For 10 films with (10-10) faces, we calculated the work function and surface energy with PBEsol, using GPAW with local orbitals. The results are collected in the table that follows.

| crystal | crystal structure | film | work function (eV) | surface energy (J/m²) |
|---|---|---|---|---|
| PtTe2(10-10) | CdI2 type | 7.0 Å | 4.900 | 0.65 |
| Sn3Te2Se(10-10) | P-3m1 | 3.8 Å | 4.134 | 0.62 |
| TaN(10-10) | NiAs type | 10.0 Å | 4.420 | 2.68 |
| Ta2GaC(10-10) | P6_3/mmc | 13.4 Å | 4.288 | 3.19 |
| CoSn(10-10) | P6/mmm | 6.0 Å | 4.162 | 1.89 |
| PdBi(10-10) | NiAs type | 11.1 Å | 4.306 | 0.90 |
| Ga2InTl3C3(10-10) | P-62m | 21.4 Å | 3.770 | 1.08 |
| In3Sb2As(10-10) | P-3m1 | 7.1 Å | 4.158 | 0.55 |
| MnBi(10-10) | NiAs type | 11.0 Å | 4.293 | 0.88 |
| Cd(10-10) | hcp | 12.7 Å | 4.220 | 0.74 |

In this table, the surface energy and the work function show no clear relation to each other. The work function ranges from 3.770 eV for Ga2InTl3C3(10-10) up to 4.900 eV for PtTe2(10-10).